## Crystals of space group P6_322: formation energies

The numbers below are calculated, not measured: formation energies for 14 crystals of space group P6_322, obtained with r2SCAN in VASP 6.6.1. The mean atomic mass column needs no calculation at all, since the formula fixes it.

| crystal | formation energy (eV/atom) | mean atomic mass (u) |
|---|---|---|
| Pt3N | 0.687 | 150 |
| Cu5W | 0.370 | 84 |
| Cu5Mo | 0.315 | 69 |
| NbCu5 | 0.181 | 68 |
| Ni3N | -0.002 | 48 |
| TaAl5 | -0.188 | 53 |
| Al5W | -0.191 | 53 |
| NbAl5 | -0.235 | 38 |
| Al5Mo | -0.275 | 38 |
| Zr3C | -0.481 | 71 |
| Ti3VWSi3 | -0.712 | 58 |
| NbMo2N3 | -0.753 | 54 |
| RuO3 | -0.871 | 37 |
| SiO2 | -3.047 | 20 |

If you sort by formation energy, Pt3N comes out on top with 0.687 eV/atom and SiO2 at the bottom with -3.047 eV/atom. There is a general tendency for the mean atomic mass to be higher when the formation energy is higher, but it is a tendency, not a strict rule. Ni3N and Zr3C go against the trend. The formation energy is higher for Ni3N (-0.002 eV/atom versus -0.481 eV/atom), but the mean atomic mass of Ni3N (48 u) is lower than that of Zr3C (71 u). Splitting the table helps here: 3 crystals contain copper, with a mean formation energy of 0.289 eV/atom, while the others average -0.552 eV/atom.